Table of mean nearest-neighbour distance, elastic constant C13 and elastic constant C11 for crystals of space group P3m1 that contain selenium

Below are calculated values of mean nearest-neighbour distance, elastic constant C13 and elastic constant C11 for 14 crystals of space group P3m1 that contain selenium. All calculations used PET-OMAD-S in UPET.

| crystal | mean nearest-neighbour distance (Å) | C13 (GPa) | C11 (GPa) |
|---|---|---|---|
| Pb3TeSeS | 3.0373 | 40.1 | 77 |
| GaIn2Te2Se | 2.9336 | 35.7 | 73 |
| Ge2SnSe2S | 2.6904 | 35.0 | 95 |
| Mg2Cd4Te3Se3 | 2.6726 | 30.3 | 60 |
| Cd3HgTeSe3 | 2.6621 | 33.6 | 67 |
| Zn2Cd4Te3Se3 | 2.6082 | 31.4 | 67 |
| CdHg3Se2S2 | 2.5644 | 39.1 | 72 |
| Mg4TeSe2S | 2.5531 | 32.2 | 65 |
| Zn2CdHgSe4 | 2.5120 | 39.0 | 77 |
| Zn3Hg3Se5S | 2.4936 | 40.2 | 75 |
| Zn2Cd4Se3S3 | 2.4799 | 40.9 | 80 |
| Ti2WMoSe2S2 | 2.4527 | 125.0 | 247 |
| Be3Cd3Se2S4 | 2.2566 | 45.0 | 89 |
| Zn2BeSeS2 | 2.2300 | 43.2 | 126 |

As a rule, the elastic constant C13 is higher for the crystals whose elastic constant C11 is higher. Ge2SnSe2S departs from the tendency relative to Zn3Hg3Se5S: a higher elastic constant C11 (95 GPa against 75 GPa) with a lower elastic constant C13 (35.0 GPa against 40.2 GPa). Ti2WMoSe2S2 has the highest elastic constant C11 in the table, 247 GPa, and Mg2Cd4Te3Se3 the lowest, 60 GPa.